# Volume per atom, minimum optical phonon frequency and density for a set of crystals of space group Pm

This section reports volume per atom, minimum optical phonon frequency and density of 12 crystals of space group Pm, computed with MACE-MPA-0 in MACE 0.3.16. The column of mean atomic mass is included for reference and is determined by composition alone.

\begin{tabular}{lrrrr}
\hline
crystal & volume per atom (Å³) & min. optical phonon at Γ (cm⁻¹) & mean atomic mass (u) & density (g/cm³) \\
\hline
Al4Sb2AsP & 25.51 & 64 & 57.17 & 3.721 \\
Al3InSb2P2 & 25.96 & 49 & 62.65 & 4.008 \\
Al3Ga2InAs6 & 24.43 & 49 & 65.40 & 4.445 \\
Al3Ga2InSb6 & 30.83 & 40 & 88.81 & 4.784 \\
Si2Ge3PbN8 & 12.79 & 40 & 42.38 & 5.503 \\
GdYH2O4 & 11.65 & 137 & 39.02 & 5.561 \\
Zn2CdCuO4 & 13.26 & 62 & 46.34 & 5.804 \\
ZnCd2HgSe4 & 28.67 & 23 & 100.83 & 5.840 \\
La8Te3Se3N4 & 27.29 & 23 & 99.28 & 6.040 \\
Ni3PdSi3Ge & 13.17 & 109 & 54.92 & 6.926 \\
Ce2LuYO6 & 14.41 & 65 & 64.01 & 7.376 \\
Co3Ni3Si2Ge & 11.47 & 99 & 53.52 & 7.745 \\
\hline
\end{tabular}

Zn2CdCuO4 (volume per atom 13.26 Å³) and Ni3PdSi3Ge (volume per atom 13.17 Å³) are nearly matched in volume per atom. Their minimum optical phonon frequencies, 62 cm⁻¹ and 109 cm⁻¹, are not. In general, the minimum optical phonon frequency is lower where the volume per atom is larger. The relation is a tendency, not a rule. Al4Sb2AsP and Si2Ge3PbN8 do not follow this tendency. Al4Sb2AsP has the larger volume per atom (25.51 Å³ against 12.79 Å³), but its minimum optical phonon frequency (64 cm⁻¹) is higher than that of Si2Ge3PbN8 (40 cm⁻¹). A mean minimum optical phonon frequency of 88 cm⁻¹ is found for the 3 crystals that contain oxygen, and one of 55 cm⁻¹ for the rest.

These calculations do not establish whether all of these crystals can be made. Some exist only on paper.